For 8 crystals of two elements, we calculated the Fermi velocity and degree of spin polarisation near the Fermi level with r2SCAN, using VASP. The results are collected in the table below. Unlike the other columns, the mean atomic mass is fixed by the formula and was not calculated.

```
crystal,structure,mean atomic mass (u),mean Fermi velocity (×10⁵ m/s),degree of spin polarisation (%)
CoCl3,ReO3 type,41.32,1.771,81
CoBr3,ReO3 type,74.66,1.782,74
NiO,CsCl type,37.35,2.040,100
CoNi3,Cu3Au type,58.75,2.396,83
CoAs,wurtzite,66.93,3.039,35
CoNi3,R-3m,58.75,3.425,74
CoS,rock salt,45.50,4.667,26
MnSb,NiAs type,88.35,5.813,5
```

Among these crystals, NiO has the highest degree of spin polarisation near the Fermi level, 100 %, and MnSb the lowest, 5 %. Crystals with a higher Fermi velocity tend to have a lower degree of spin polarisation near the Fermi level, although the trend is not strict. Compared with CoCl3, NiO has a higher Fermi velocity (2.040 ×10⁵ m/s versus 1.771 ×10⁵ m/s) but a degree of spin polarisation near the Fermi level that is higher (100 % versus 81 %), contrary to the general tendency. Taking only the 3 crystals that contain nickel, the mean degree of spin polarisation near the Fermi level comes to 86 %. Over all other entries it is 44 %.